Calculated formation energy and density of crystals that contain arsenic

For 18 crystals that contain arsenic, formation energy and density were computed with UPET at the PET-OMAD-S level and are collected below.

| crystal | structure | formation energy (eV/atom) | density (g/cm³) |
|---|---|---|---|
| BaSrHgAs2 | P3m1 | −0.80 | 6.4 |
| GaIn2AsN2 | Imm2 | −0.02 | 6.4 |
| Ga4In4Bi4Sb3As | R3m | 0.00 | 6.5 |
| AlIn4SbAs3P | P1 | −0.21 | 5.2 |
| Ga5SbAs2P2 | I-4m2 | −0.28 | 5.0 |
| Ca6As3Br2Cl | P31m | −1.61 | 3.0 |
| AlIn3As2P2 | C2 | −0.27 | 4.8 |
| WAs | wurtzite | 0.36 | 12.7 |
| Tl2Pt10AsP | Pmmm | −0.19 | 18.1 |
| GaSb3As3P | R3m | 0.07 | 4.6 |
| TaNb2MoAs4 | Pmm2 | −0.59 | 9.4 |
| GaAlAs2 | Pm | −0.36 | 4.5 |
| BaCaPd4As4 | I4/mmm | −0.72 | 7.6 |
| AlGa2InSb2As2 | Pm | −0.20 | 5.2 |
| Nb2BiAsS4 | P-3m1 | −0.84 | 6.2 |
| GaInSbAs | Pm | −0.15 | 5.6 |
| AgAsS | Pnma | −0.05 | 5.2 |
| LiCu4As2P | P4/mmm | −0.01 | 4.9 |

Across these crystals, formation energy does not follow density in any evident way. With 0.36 eV/atom, the formation energy of WAs is the highest in the set. At the other end, Ca6As3Br2Cl has −1.61 eV/atom.